Below are volume per atom, density and formation energy of 18 crystals that contain antimony. They come from PBE+D3(BJ) calculations run in GPAW 26.7.0.

```
crystal              volume per atom (Å³)  density (g/cm³)  formation energy (eV/atom)
VSbP2Br2 (P-6m2)                     23.1             4.73                     −0.2713
InSb3Te4Se2 (Cm)                     29.3             6.50                     −0.1894
NbSbCl8 (Cmmm)                       26.6             3.11                     −1.0550
SnSbBr (P3m1)                        31.2             5.68                     −0.2087
Sb8Se3S (P3m1)                       26.8             6.43                     −0.1215
InSbTe2Se (P2_1/m)                   29.0             6.54                     −0.2612
Al3SbAsP (Cm)                        23.8             3.59                     −0.3330
BiSbTe2Se (P2/m)                     30.6             7.23                     −0.2409
Nb2BiSbCl16 (C2)                     28.5             3.15                     −1.2350
Bi2Sb4Te7Se2 (C2/m)                  30.8             7.02                     −0.1930
Ga2BiSb (P4mm)                       24.8             7.89                      0.0084
TaSbI (P3m1)                         25.7             9.25                     −0.0239
CuSbPI (P3m1)                        23.3             6.11                     −0.0608
BiSbAs2I2 (P-6m2)                    33.6             6.05                      0.1680
GaSbI (P-3m1)                        29.0             6.07                     −0.1568
ScSbTeSe2 (P2/m)                     26.7             5.63                     −0.8361
Al3Sb2As (Imm2)                      26.8             4.13                     −0.1803
AlBSb2 (P-6m2)                       29.0             4.03                      1.0329
```

No clear pattern links the volume per atom to the density in this set. Density depends on mean atomic mass and volume per atom. It is their ratio. In units of u and Å³, the ratio times 1.6605 is the density in g/cm³.